The following table gives density of states near the Fermi level and maximum atomic spin moment for 12 films with (110) faces. The values were obtained from WC calculations performed with FLEUR MaX-R8.1. Prior to these calculations, all structures were relaxed using PBE.

| crystal | crystal structure | film | DOS within 0.2 eV of the Fermi level (states/eV per atom) | max. spin moment of an atom (μB) |
|---|---|---|---|---|
| TiCrN2(110) | P4/mmm | 8.4 Å | 0.41 | 2.53 |
| Al2CoRh(110) | P4/mmm | 8.3 Å | 0.52 | 0.43 |
| MnAl2Cu(110) | P4/mmm | 8.0 Å | 0.58 | 3.07 |
| CoSi(110) | – | 10 Å, Co at the surface | 0.63 | 0.59 |
| MnFeNi2(110) | P4/mmm | 7.4 Å | 0.91 | 3.85 |
| AlFe3(110) | Fm-3m | 8.1 Å | 1.00 | 2.49 |
| Fe(110) | – | 8 Å, Fe at the surface | 1.21 | 2.54 |
| Fe3Ru2(110) | – | 10 Å, Ru at the surface | 1.22 | 2.43 |
| Co2PdPt(110) | Pmmm | 4.4 Å | 1.36 | 2.04 |
| MnZn(110) | CsCl type | 4.2 Å | 1.46 | 3.42 |
| Ni2CuIr(110) | Pmmm | 8.5 Å | 1.53 | 0.43 |
| Co2Pd7(110) | – | 12 Å, Co at the surface | 1.63 | 2.17 |

Separating the table into the 3 crystals that contain manganese and the rest gives mean values of maximum atomic spin moment of 3.45 μB and 1.74 μB, respectively. For these crystals, density of states near the Fermi level and maximum atomic spin moment vary largely independently of one another.